The table below lists volume per atom, minimum optical phonon frequency and Debye temperature for 9 crystals that contain nitrogen. All values were calculated with PET-MAD-S 1.6 in UPET 0.3.1.

| crystal | structure | volume per atom (Å³) | min. optical phonon at Γ (cm⁻¹) | elastic Debye temperature (K) |
|---|---|---|---|---|
| ZrTi2N3 | P2/m | 10.49 | 152.45 | 741.7 |
| Al3Ga4N7 | R3m | 10.98 | 75.57 | 729.9 |
| WMo5N6 | C2/m | 9.99 | 98.48 | 612.0 |
| CaScGaN2 | R3m | 14.05 | 122.50 | 588.0 |
| Y2ScInN4 | P2/m | 13.31 | 108.89 | 580.8 |
| Y5InN6 | P2/m | 14.39 | 87.07 | 550.5 |
| Ta4CN | P-3 | 13.54 | 81.03 | 403.6 |
| ZrWN | P4/nmm | 14.16 | 58.90 | 345.6 |
| Zr2As3S12N | Pm | 25.18 | 39.74 | 214.0 |

ZrTi2N3 has the highest minimum optical phonon frequency in the table, at 152.45 cm⁻¹. Zr2As3S12N has the lowest, at 39.74 cm⁻¹. Crystals with a higher minimum optical phonon frequency mostly have a higher Debye temperature as well. It is a tendency, not a strict rule. Against this, Y2ScInN4 has a higher minimum optical phonon frequency than Al3Ga4N7 (108.89 cm⁻¹ against 75.57 cm⁻¹). Its Debye temperature, 580.8 K, is lower than that of Al3Ga4N7, 729.9 K.